Selected crystals that contain aluminium and their calculated formation energy and volume per atom

The following table presents the formation energy and volume per atom of 14 crystals that contain aluminium, as calculated with PBE using GPAW 26.7.0.

| crystal | structure | formation energy (eV/atom) | volume per atom (Å³) |
|---|---|---|---|
| Sr3Hf3Al16 | C2/m | -0.1670 | 20.68 |
| Li3Al2 | R-3m | -0.1939 | 16.24 |
| ZnAlIn | P4mm | 0.1353 | 20.81 |
| AlIn4BiP4 | Cm | -0.2119 | 27.32 |
| Sc5AlN6 | C2/m | -1.7343 | 11.01 |
| Al3Ag | C2/m | -0.0099 | 16.89 |
| AlGa2In2Sb5 | Imm2 | -0.1474 | 32.29 |
| Zr2Al3In3 | P-4m2 | -0.2623 | 19.99 |
| AlCu4Si | P-6m2 | -0.0312 | 12.84 |
| TiAlCo | P3m1 | -0.1309 | 14.37 |
| Al4CuPt | P4/mmm | -0.3305 | 17.19 |
| AlAuTeS | R3m | -0.3530 | 27.13 |
| Al2Ni3Cu3 | R-3m | -0.2838 | 11.97 |
| AlCoAg | P3m1 | 0.0648 | 14.55 |

In the present set, the volume per atom offers no clear indication of the formation energy. A comparison of averages gives a mean volume per atom of 25.10 Å³ for the 4 crystals that contain indium, against 16.29 Å³ for all other entries. The values of the volume per atom span the interval between 11.01 Å³, found for Sc5AlN6, and 32.29 Å³, found for AlGa2In2Sb5.